### Distance to the site's neighbours and change in volume per atom: values for point defects in crystals that contain tin

The table below gives the distance to the site's neighbours and change in volume per atom of 9 point defects in crystals that contain tin, all calculated with PBE in the unnamed plane-wave code.

| crystal | crystal structure | defect | mean distance to neighbours (Å) | change in volume (%) |
|---|---|---|---|---|
| SnS2 | Fd-3m | In-doped, cell of 24 atoms | 2.66 | 0.398 |
| HfTiNi2Sn2 | Pmn2_1 | As-doped, cell of 24 atoms | 2.80 | -1.644 |
| Cd2Sn2AsP3 | C2 | 16.7% Se | 2.77 | 3.733 |
| NaSnP | P6_3mc | Al-doped, cell of 24 atoms | 2.41 | -1.844 |
| Mg6AlSn | P-6m2 | Cd-doped, cell of 24 atoms | 3.14 | 0.093 |
| MnSnO3 | R-3 | Cr-doped, cell of 40 atoms | 2.01 | -2.441 |
| ScAuSn | half-Heusler | Ti-doped, cell of 24 atoms | 2.77 | -0.864 |
| Cs2SnI6 | Fm-3m | Cl-doped, cell of 36 atoms | 2.50 | -0.852 |
| Mg2SiSnO6 | R3 | Sb-doped, cell of 40 atoms | 2.13 | 4.972 |

The distance to the site's neighbours ranges from 2.01 Å for Cr-doped MnSnO3 to 3.14 Å for Cd-doped Mg6AlSn. Across the table, the distance to the site's neighbours does not follow the change in volume per atom in any evident way.